Calculated formation energy, Poisson's ratio and transverse speed of sound of crystals that contain arsenic

Calculated formation energy, Poisson's ratio and transverse speed of sound for 7 crystals that contain arsenic are given in the table. The calculations used PET-MAD-S 1.6 as implemented in UPET 0.3.1.

```
crystal       structure  formation energy (eV/atom)  Poisson's ratio  transverse speed of sound (km/s)
WSiAs            P4/nmm                     -0.0753           0.2883                             2.829
In3TlAs3P          Amm2                     -0.2582           0.3097                             2.030
Al5InSb5As           Pm                     -0.2937           0.2820                             2.441
TaNbW2As8            Cm                     -0.3343           0.2362                             2.824
AlIn5SbAs3P2         Cm                     -0.3616           0.2908                             2.342
Ga4As3P            Amm2                     -0.4553           0.2357                             2.906
SrPd2GeAs          I4mm                     -0.8088           0.3190                             2.103
```

There is a general tendency for the Poisson's ratio to be lower in crystals whose transverse speed of sound is higher, with some departures. This does not hold for WSiAs and Al5InSb5As. Although the transverse speed of sound of WSiAs is higher (2.829 km/s compared with 2.441 km/s), its Poisson's ratio is higher (0.2883 compared with 0.2820). Of the crystals listed, SrPd2GeAs has the highest Poisson's ratio, at 0.3190, while Ga4As3P has the lowest, at 0.2357.